# Table of outward shift of the neighbours and maximum gap near the Fermi level for tantalum vacancies

Calculated outward shift of the neighbours and maximum gap near the Fermi level for 9 tantalum vacancies. Method PBEsol, program VASP.

```
crystal    crystal structure                                                                 defect  mean outward shift of neighbours (Å)  max. gap near the Fermi level (eV)
TaFeSb                 I-4m2  Ta vacancy, −0.5% biaxial strain in the (001) plane, cell of 23 atoms                                  0.03                                 0.4
Ta3NbO10                Amm2                             Ta vacancy (site 3 of 3), cell of 27 atoms                                 −0.19                                 1.4
TaAgO3                  R-3c                                           Ta vacancy, cell of 39 atoms                                  0.17                                 1.4
KTaO3       cubic perovskite                                           Ta vacancy, cell of 34 atoms                                  0.13                                 2.7
LiTaGeO5                C2/c                                           Ta vacancy, cell of 31 atoms                                  0.12                                 2.7
LuScTa2O8                 C2                             Ta vacancy (site 1 of 2), cell of 23 atoms                                  0.31                                 2.8
LuTaO4                  P2/c                                           Ta vacancy, cell of 23 atoms                                  0.19                                 3.0
LaYTa2O8                  C2                             Ta vacancy (site 1 of 2), cell of 23 atoms                                  0.28                                 3.1
Ba2TaAlO6              Fm-3m                                           Ta vacancy, cell of 39 atoms                                  0.17                                 3.4
```

Where the maximum gap near the Fermi level is larger, the outward shift of the neighbours is mostly larger too. The Ta vacancy in Ba2TaAlO6 and the Ta vacancy in LuScTa2O8 go against the trend. Maximum gap near the Fermi level: 3.4 eV and 2.8 eV. Outward shift of the neighbours: 0.17 Å and 0.31 Å, so the outward shift of the neighbours of the Ta vacancy in Ba2TaAlO6 is smaller. The Ta vacancy in LiTaGeO5 and the Ta vacancy in TaAgO3 also go against the trend: the Ta vacancy in LiTaGeO5 has the larger maximum gap near the Fermi level (2.7 eV vs. 1.4 eV), but its outward shift of the neighbours is smaller (0.12 Å vs. 0.17 Å).